# Calculated formation energy, density and lattice thermal conductivity at 300 K of crystals that contain aluminium

The data set covers 15 crystals that contain aluminium. For each of them the formation energy, density and lattice thermal conductivity at 300 K were calculated in UPET with PET-OMAD-S, and the results are listed in the table.

```
crystal             formation energy (eV/atom)  density (g/cm³)  lattice thermal conductivity at 300 K (W/(m K))
InAlN2 (R-3m)                          -0.4878              6.8                                             10.9
AlGaBiAs (P3m1)                        -0.0879              5.8                                              3.1
ScAl2InN4 (P2/m)                       -1.0692              5.6                                             13.2
Sc2AlInN4 (R-3m)                       -1.2674              5.5                                              8.6
AlGa2In2Sb5 (R3m)                      -0.0857              5.4                                              9.3
AlGa4Sb5 (I-4m2)                       -0.1222              5.3                                             22.8
Al2GaInN4 (I-4)                        -0.8689              5.2                                             50.1
Al2Ga4Sb3P3 (P3m1)                     -0.1860              4.5                                             11.8
ScAlN2 (R-3m)                          -1.6716              4.3                                             23.9
AlGa2SbP2 (I-4m2)                      -0.3147              4.3                                             17.9
Al2GaN3 (P3m1)                         -1.1821              4.3                                            129.6
Al2Ga4As3P3 (P3m1)                     -0.3833              4.2                                             29.1
Al2InSbP2 (I-4m2)                      -0.2607              3.9                                             23.1
Al3InAs2P2 (P-4m2)                     -0.4180              3.7                                             14.9
Al3InP4 (P-43m)                        -0.4681              3.1                                             26.1
```

The lattice thermal conductivity at 300 K is highest for Al2GaN3, with 129.6 W/(m K), and lowest for AlGaBiAs, with 3.1 W/(m K). In general, the lattice thermal conductivity at 300 K runs against the density: where the density is higher, the lattice thermal conductivity at 300 K is usually lower. Set against Al3InAs2P2, Al2GaInN4 breaks the pattern: with 5.2 g/cm³ its density is higher than the 3.7 g/cm³ of Al3InAs2P2, but with 50.1 W/(m K) its lattice thermal conductivity at 300 K is higher than the 14.9 W/(m K) of Al3InAs2P2.